Computed defect formation energy, maximum shift of a host atom and outward shift of the neighbours of titanium vacancies in crystals that contain nitrogen

The values of defect formation energy, maximum shift of a host atom and outward shift of the neighbours in the table come from PET-OMAD-S calculations in UPET on 12 titanium vacancies in crystals that contain nitrogen.

| crystal | crystal structure | defect | defect formation energy (eV) | max. shift of a host atom (Å) | mean outward shift of neighbours (Å) |
|---|---|---|---|---|---|
| ZrTi4N5 | C2/m | Ti vacancy (site 1 of 2), cell of 29 atoms | 3.44 | 0.117 | 0.08 |
| Ti4CN3 | Cmmm | Ti vacancy (next to 2 C and 4 N), cell of 31 atoms | 5.19 | 0.077 | 0.04 |
| Ti5CN4 | C2/m | Ti vacancy (next to 2 C and 4 N), cell of 29 atoms | 4.88 | 0.099 | 0.05 |
| ZrHfTi4N6 | C2/m | Ti vacancy (site 1 of 2), cell of 23 atoms | 3.71 | 0.089 | 0.08 |
| Zr3TiN4 | Pmmm | Ti vacancy, cell of 31 atoms | 3.27 | 0.142 | 0.10 |
| HfTiCN | P4/mmm | Ti vacancy, −1% biaxial strain in the (001) plane, cell of 31 atoms | 5.82 | 0.131 | 0.09 |
| HfTi3CN | Amm2 | Ti vacancy (next to 1 C and 2 N), cell of 23 atoms | 3.89 | 0.153 | 0.11 |
| TiMoN2 | Pmm2 | Ti vacancy, cell of 31 atoms | 4.23 | 0.127 | 0.09 |
| HfTiN2 | P4/mmm | Ti vacancy, cell of 31 atoms | 2.73 | 0.086 | 0.08 |
| Ti2AlN | Cmcm | Ti vacancy, −0.5% biaxial strain in the (10-10) plane, cell of 31 atoms | 3.56 | 0.069 | 0.05 |
| Ti3NbCN3 | R3m | Ti vacancy (site 3 of 3), cell of 31 atoms | 4.02 | 0.089 | 0.07 |
| TiNbCN | C2/m | Ti vacancy, cell of 31 atoms | 5.11 | 0.124 | 0.06 |

A larger maximum shift of a host atom tends to go with a larger outward shift of the neighbours in this set. An exception is the Ti vacancy in Ti5CN4, whose maximum shift of a host atom of 0.099 Å is larger than that of the Ti vacancy in HfTiN2 (0.086 Å), while its outward shift of the neighbours, 0.05 Å, is smaller than that of the Ti vacancy in HfTiN2, 0.08 Å. A similar exception appears for the Ti vacancy in TiNbCN and the Ti vacancy in ZrHfTi4N6: the maximum shift of a host atom of the Ti vacancy in TiNbCN is larger than that of the Ti vacancy in ZrHfTi4N6 (0.124 Å against 0.089 Å), but the outward shift of the neighbours of the Ti vacancy in TiNbCN is smaller (0.06 Å against 0.08 Å).

All defects here carry no charge. Their energies assume that atoms are exchanged with the pure elements.